Crystals of space group P1 compared by estimated Vickers hardness, lattice parameter b and lattice parameter c

For 8 crystals of space group P1, the estimated Vickers hardness, lattice parameter b and lattice parameter c below were computed with PET-OMat-S using UPET 0.3.1.

| crystal | estimated Vickers hardness (GPa) | b (Å) | c (Å) |
|---|---|---|---|
| Al2GaInSb4 | 3.7 | 8.95 | 8.948 |
| Al2InB3Sb5As | 5.4 | 6.98 | 7.196 |
| Al2In4As5P | 4.6 | 7.33 | 7.331 |
| AlGa2In3As6 | 4.5 | 7.31 | 7.308 |
| AlGa5As4P2 | 6.2 | 6.94 | 6.939 |
| Al3GaIn4As4P4 | 5.2 | 7.16 | 8.245 |
| Al2Ga4As3P3 | 6.5 | 6.89 | 6.895 |
| AlGa3Sb2As2 | 4.8 | 7.33 | 8.477 |

Where the estimated Vickers hardness is higher, the lattice parameter b tends to be smaller. The trend fails for AlGa3Sb2As2 against AlGa2In3As6. With the higher estimated Vickers hardness (4.8 GPa against 4.5 GPa), AlGa3Sb2As2 has the larger lattice parameter b (7.33 Å against 7.31 Å). For the 5 crystals that contain indium, the estimated Vickers hardness averages 4.7 GPa. For the others it averages 5.8 GPa.